This table holds calculated density, Poisson's ratio, elastic constant C11 and Debye temperature for 7 crystals that contain molybdenum. I ran the calculations in VASP at the PBE level.

```
crystal	density (g/cm³)	Poisson's ratio	C11 (GPa)	elastic Debye temperature (K)
VMoC2 (P4/mmm)	7.26	0.247	572.15	800.21
WMoSb2 (P-6m2)	10.85	0.286	190.80	316.85
TiTaMo2 (Heusler)	10.65	0.395	283.42	273.17
NbCr2MoN2 (P4mm)	8.10	0.281	520.98	640.27
AgMo3 (Cu3Au type)	10.31	0.329	271.28	381.43
MoPb2 (P6_222)	12.46	0.313	122.98	205.09
AlRu2Mo (Heusler)	9.44	0.344	323.39	414.09
```

No crystal here has a density above that of MoPb2 (12.46 g/cm³) or below that of VMoC2 (7.26 g/cm³). Crystals with a higher density mostly have a lower elastic constant C11. The tendency does not hold for TiTaMo2 and AgMo3. The density of TiTaMo2 is higher (10.65 g/cm³ against 10.31 g/cm³), but its elastic constant C11 (283.42 GPa) is higher than that of AgMo3 (271.28 GPa). Because PBE usually overestimates volumes slightly, the densities given here are likely slightly below measured values.